The table below lists the change in volume per atom and distance to the site's neighbours of 12 bismuth-doped crystals, calculated with GFN1-xTB in tblite 0.8.0.

```
crystal	crystal structure	defect	change in volume (%)	mean distance to neighbours (Å)
Si5SnC6	Cm	Bi-doped, cell of 48 atoms	0.7	2.196
AlGa2As3	Imm2	Bi-doped, −1% biaxial strain in the (001) plane, cell of 30 atoms	2.6	2.634
SiGe	Cm	Bi-doped, −1% biaxial strain in the (10-10) plane, cell of 54 atoms	0.8	2.645
Si7Sn	P-43m	Bi-doped, cell of 32 atoms	1.7	2.690
SiGe4	I-4m2	Bi-doped, cell of 50 atoms	0.8	2.691
SiGe3	R-3m	Bi-doped, +1% biaxial strain in the (0001) plane, cell of 32 atoms	1.3	2.691
SiGe2Sn	R3m	Bi-doped, +3% biaxial strain in the (0001) plane, cell of 28 atoms	0.2	2.698
Si9Sn5	R3m	Bi-doped, cell of 42 atoms	-1.0	2.705
Si3Ge4Sn	Amm2	Bi-doped, cell of 32 atoms	1.4	2.732
InP	rock salt	Bi-doped, cell of 32 atoms	0.5	2.732
SiSn	R3m	Bi-doped, cell of 30 atoms	0.9	2.752
Cu2HgBr4	I-42m	Bi-doped, cell of 35 atoms	2.4	2.885
```

Reading down the distance to the site's neighbours column, the largest value is that of Bi-doped Cu2HgBr4, 2.885 Å, and the smallest value is that of Bi-doped Si5SnC6, 2.196 Å. Within this set, the distance to the site's neighbours does not follow the change in volume per atom in any clear way.